Here are the calculated maximum shift of a host atom, gap between filled and empty levels and outward shift of the neighbours for 10 tellurium vacancies, obtained with rVV10 in the unnamed code.

```
crystal     crystal structure                                                defect  max. shift of a host atom (Å)  gap between filled and empty levels (eV)  mean outward shift of neighbours (Å)
GeBi3SbTe7               P3m1            Te vacancy (site 7 of 7), cell of 35 atoms                          0.221                                      0.40                                 -0.21
GeSb2Te2S2                R3m            Te vacancy (3-fold site), cell of 27 atoms                          0.385                                      0.34                                 -0.18
WTeSe                      Cm            Te vacancy (site 2 of 4), cell of 23 atoms                          0.150                                      0.26                                 -0.13
WMo3Te7S                   Cm            Te vacancy (site 1 of 7), cell of 23 atoms                          0.171                                      0.20                                 -0.10
Mo2Te2SeS                  Cm            Te vacancy (site 1 of 4), cell of 23 atoms                          0.107                                      0.07                                 -0.08
W3MoTe4Se4                 Pm            Te vacancy (site 1 of 4), cell of 23 atoms                          0.140                                      0.00                                 -0.07
GeBiSb3Te7               P3m1            Te vacancy (site 5 of 7), cell of 35 atoms                          0.660                                      0.30                                 -0.06
Ge2Sb2Te5               P-3m1           Te vacancy (next to 6 Ge), cell of 35 atoms                          0.171                                      0.00                                 -0.05
AlGe2SbTe5               P3m1  Te vacancy (next to 3 Ge and 3 Sb), cell of 35 atoms                          0.302                                      0.00                                 -0.04
ScGe2SbTe5               P3m1           Te vacancy (next to 3 Sc), cell of 35 atoms                          0.261                                      0.00                                  0.14
```

On the whole, the outward shift of the neighbours is smaller where the gap between filled and empty levels is larger. Compare the Te vacancy in GeBiSb3Te7 with the Te vacancy in WMo3Te7S: gap between filled and empty levels 0.30 eV against 0.20 eV, outward shift of the neighbours -0.06 Å against -0.10 Å. The gap between filled and empty levels of the Te vacancy in GeBiSb3Te7 is larger, and still its outward shift of the neighbours is larger.